Calculated volume per atom and minimum direct gap for crystals of space group P4/nmm

The table below lists volume per atom and minimum direct gap for 11 crystals of space group P4/nmm, calculated with r2SCAN in the unnamed code. Unlike the other columns, the mean atomic mass is taken from the formula rather than calculated.

| crystal | volume per atom (Å³) | mean atomic mass (u) | minimum direct gap (eV) |
|---|---|---|---|
| LaHS | 18.25 | 57.3 | 0.39 |
| CaZnBiF | 20.84 | 83.4 | 0.54 |
| LaMnSbO | 21.66 | 82.9 | 1.05 |
| YInN2 | 13.70 | 57.9 | 1.21 |
| TlAgTe | 29.73 | 146.6 | 1.27 |
| GaInN2 | 11.15 | 53.1 | 1.60 |
| CaCdPF | 18.44 | 50.6 | 1.64 |
| SrCuSeF | 18.13 | 62.3 | 1.75 |
| BaSrHfTiO6 | 13.36 | 54.7 | 2.24 |
| NaMgP | 21.27 | 26.1 | 2.30 |
| YClO | 16.92 | 46.8 | 5.61 |

The largest minimum direct gap in the table belongs to YClO (5.61 eV), the smallest to LaHS (0.39 eV). Crystals with a larger minimum direct gap tend to have a lower mean atomic mass, though not in every case. Compare TlAgTe and LaHS: minimum direct gap 1.27 eV and 0.39 eV, mean atomic mass 146.6 u and 57.3 u. Here the crystal with the larger minimum direct gap has the higher mean atomic mass, against the trend. SrCuSeF and GaInN2 form another exception: SrCuSeF has the larger minimum direct gap (1.75 eV against 1.60 eV), yet its mean atomic mass, 62.3 u, is higher than the 53.1 u of GaInN2. For the 3 entries that contain oxygen, the mean minimum direct gap is 2.97 eV. The remaining entries give 1.34 eV.